## Results for crystals that contain oxygen: band gap and volume per atom

The table lists the band gap and volume per atom of 19 crystals that contain oxygen, calculated with revPBE in VASP. The mean atomic mass is not a calculated result. It follows from the chemical formula.

```
crystal                    mean atomic mass (u)  band gap (eV)  volume per atom (Å³)
VBe3O4 (Pm-3m)                            17.75            0.0                   7.7
Mg3VO4 (Pm-3m)                            23.48            0.6                   9.9
ScGaO3 (R32)                              32.54            3.6                  11.3
YAlO3 (R-3)                               32.78            4.9                  11.7
ScNbO4 (P-4m2)                            33.64            1.8                  11.2
SnSiO4 (C2)                               35.13            2.5                  18.8
KNbO3 (cubic perovskite)                  36.00            1.5                  13.3
SiGeSn2O8 (P1)                            38.84            2.6                  19.4
YGaO3 (R32)                               41.33            2.9                  12.7
GeSnO4 (C2)                               42.56            2.4                  20.0
GeSnO4 (P2_1/c)                           42.56            0.6                  11.4
Cu2O (Pn-3m)                              47.70            0.4                  13.7
AgNbO3 (cubic perovskite)                 49.75            1.4                  12.9
KScHf2O6 (Amm2)                           53.70            3.4                  14.3
Sr2HfSnO6 (Fm-3m)                         56.84            3.7                  14.3
Ba2TiPbO6 (P4/mmm)                        62.57            0.0                  15.2
KLaHf2O6 (Amm2)                           63.10            3.6                  14.4
CaLaTa2O6 (Fm-3m)                         63.69            0.0                  13.5
HfO2 (P2_1/c)                             70.16            4.1                  11.9
```

With a volume per atom of 11.3 Å³ for ScGaO3 and 11.4 Å³ for GeSnO4 (P2_1/c), the two are almost equal in volume per atom. Their band gap, at 3.6 eV and 0.6 eV, is not. For these crystals, the volume per atom is not a useful indicator of the band gap. The 4 crystals that contain hafnium have a mean band gap of 3.7 eV. The others average 1.7 eV.